## Crystals of two elements: density and longitudinal speed of sound

Here 7 crystals of two elements appear with their density and longitudinal speed of sound, each computed with PET-OMAD-S using UPET.

```
crystal,structure,density (g/cm³),longitudinal speed of sound (km/s)
MgPt,WC type,11.429,3.69
SnPb3,Cu3Au type,10.559,2.28
LuAl2,cubic Laves,6.734,4.91
VN,rock salt,6.395,9.07
BaO,rock salt,6.087,4.50
SiC,NiAs type,3.990,11.12
AlN,R3m,3.245,10.37
```

The table shows a tendency for the longitudinal speed of sound to decrease as the density increases. Compare MgPt with SnPb3: MgPt has the higher density (11.429 g/cm³ versus 10.559 g/cm³) but the higher longitudinal speed of sound (3.69 km/s versus 2.28 km/s).